## Volume per atom, minimum direct gap and formation energy of crystals of four elements

Below are volume per atom, minimum direct gap and formation energy of 8 crystals of four elements. The values come from PBEsol calculations run in GPAW 26.7.0.

| crystal | structure | volume per atom (Å³) | minimum direct gap (eV) | formation energy (eV/atom) |
|---|---|---|---|---|
| MgPbAsP | I2_12_12_1 | 27.5 | 0.2 | -0.10 |
| Rb2LiRhCl6 | P-3m1 | 24.8 | 1.6 | -1.52 |
| LiInSeS | I2_12_12_1 | 24.1 | 1.9 | -0.89 |
| NaLaMg4As4 | P2/m | 23.7 | 0.8 | -0.82 |
| SrMgSO | R3m | 17.4 | 2.2 | -2.06 |
| HfFe2PbO6 | R3 | 11.8 | 0.9 | -1.83 |
| Mg4ZrSnO8 | F-43m | 11.4 | 2.6 | -2.67 |
| LaScAl2O6 | Fm-3m | 10.2 | 1.8 | -3.12 |

At the top of the formation energy range is MgPbAsP with -0.10 eV/atom. At the bottom is LaScAl2O6 with -3.12 eV/atom. As a rule, the formation energy is higher in crystals whose volume per atom is larger. Rb2LiRhCl6 and NaLaMg4As4 go against this tendency. Rb2LiRhCl6 has the larger volume per atom (24.8 Å³ against 23.7 Å³), yet its formation energy is lower: -1.52 eV/atom against -0.82 eV/atom. Mean formation energy: -2.42 eV/atom for the 4 crystals that contain oxygen, -0.83 eV/atom for the rest.